The outward shift of the neighbours and maximum shift of a host atom of 12 point defects in crystals that contain molybdenum are collected here. Each value is the result of a calculation with PET-OMat-S+D3(BJ) in UPET 0.3.1.

\begin{tabular}{lrrrr}
\hline
crystal & crystal structure & defect & mean outward shift of neighbours (Å) & max. shift of a host atom (Å) \\
\hline
WMoSe3S & P3m1 & Se-on-W antisite, −2\% biaxial strain in the (0001) plane, cell of 24 atoms & 0.100 & 0.16 \\
W3MoTe2Se6 & P3m1 & Te-on-Se antisite (site 3 of 6), cell of 36 atoms & 0.090 & 0.10 \\
WMo3Se5S3 & P3m1 & S vacancy (site 1 of 3), cell of 35 atoms & 0.024 & 0.13 \\
WMo3Se2S6 & P-6m2 & Mo vacancy (site 1 of 2), cell of 35 atoms & 0.007 & 0.10 \\
MoTeS & P-3m1 & Te vacancy, −0.8\% biaxial strain in the (0001) plane, cell of 23 atoms & 0.003 & 0.04 \\
W2Mo2Se3S5 & P3m1 & W-on-Mo antisite (site 1 of 2), cell of 36 atoms & 0.002 & 0.01 \\
WMoTeSe3 & P3m1 & Mo-on-W antisite (next to 6 Se), cell of 36 atoms & -0.002 & 0.01 \\
W2MoSe2S4 & Cm & S vacancy (site 1 of 4), cell of 26 atoms & -0.014 & 0.08 \\
WMo3SeS7 & Cm & S vacancy (site 6 of 7), cell of 23 atoms & -0.016 & 0.04 \\
W3MoTe4Se4 & Cm & W vacancy (next to 5 Se and 1 Te), cell of 23 atoms & -0.031 & 0.25 \\
W2Mo2SeS7 & Cm & S vacancy (site 4 of 7), cell of 23 atoms & -0.035 & 0.05 \\
MoSn2 & P6\_222 & Sn vacancy, cell of 26 atoms & -0.090 & 0.37 \\
\hline
\end{tabular}

Sorted by maximum shift of a host atom, the crystals show no orderly pattern in their outward shifts of the neighbours. Taken as a group, the 8 crystals that contain sulfur have a mean maximum shift of a host atom of 0.08 Å. The remaining crystals have a mean of 0.18 Å.